This table covers 11 crystals that contain molybdenum. Listed are maximum zone-centre phonon frequency without LO shift, shear modulus and density, calculated at the PET-MAD-S 1.6 level with UPET. Mean atomic mass comes directly from the chemical formula, not from the calculations. The calculations do not establish that all listed crystals can be made. Some exist only on paper.

```
crystal	structure	mean atomic mass (u)	max. phonon at Γ, no LO shift (cm⁻¹)	shear modulus (GPa)	density (g/cm³)
Nb2WMo2	C2/m	112.3	210	73	11.186
WMoC	P2_12_12	97.3	691	112	12.985
AgMo4	Fmmm	98.3	227	43	10.140
WMoSiC	Pmm2	80.0	544	98	10.278
La2TiMoN4	P-6m2	59.7	701	107	7.696
WMoN2	Pnnm	77.0	632	178	12.802
Ca2WMoO8	I-4	40.7	913	39	5.190
Hf2Mo3C5	R-3m	70.5	638	147	10.578
W3MoSi7Ge	Pmm2	76.4	451	171	9.374
TaNbMoSi6	P2	59.8	410	147	7.114
Ti3Mo3C2N4	P3m1	42.6	625	172	6.987
```

WMoN2 has the highest shear modulus, 178 GPa, and Ca2WMoO8 the lowest, 39 GPa. No clear link between shear modulus and mean atomic mass appears in these data. With almost equal shear modulus (171 GPa, 172 GPa), W3MoSi7Ge and Ti3Mo3C2N4 still differ in mean atomic mass, at 76.4 u and 42.6 u. Mean shear modulus is 152 GPa for the 3 crystals that contain nitrogen and 104 GPa for the rest.